### Crystals that contain tin: formation energy and mean nearest-neighbour distance

This table gives calculated values of the formation energy and mean nearest-neighbour distance for 9 crystals that contain tin, obtained with LDA in Quantum ESPRESSO 7.5.

| crystal | formation energy (eV/atom) | mean nearest-neighbour distance (Å) |
|---|---|---|
| Si2Ge2SnC (P3m1) | 0.2727 | 2.1714 |
| SnGeSiC (P3m1) | 0.4398 | 2.1788 |
| Ge9Sn (R3m) | 0.0273 | 2.4483 |
| CuAu5Sn6 (P-3m1) | -0.1989 | 2.7203 |
| SnPb2S3 (P-3m1) | -0.5903 | 2.8832 |
| Sn3Pb4Se7 (R-3m) | -0.4901 | 2.9709 |
| ZnSnTe2 (I4/mcm) | 0.1051 | 3.0131 |
| SnTe (rock salt) | -0.2862 | 3.1179 |
| LaSn2Pb (P4/mmm) | -0.6035 | 3.3485 |

There is a general tendency for the mean nearest-neighbour distance to be smaller where the formation energy is higher. The tendency does not hold for ZnSnTe2 and CuAu5Sn6. The formation energy of ZnSnTe2, 0.1051 eV/atom, is higher than that of CuAu5Sn6, -0.1989 eV/atom, but its mean nearest-neighbour distance, 3.0131 Å, is larger than the 2.7203 Å of CuAu5Sn6. Another exception is SnTe. Its formation energy of -0.2862 eV/atom is higher than the -0.5903 eV/atom of SnPb2S3, yet its mean nearest-neighbour distance, 3.1179 Å, is larger than that of SnPb2S3 (2.8832 Å). Among the 3 crystals that contain lead, the formation energy averages -0.5613 eV/atom, and among the others it averages 0.0600 eV/atom. Of the crystals listed, SnGeSiC has the highest formation energy, 0.4398 eV/atom, and LaSn2Pb has the lowest, -0.6035 eV/atom.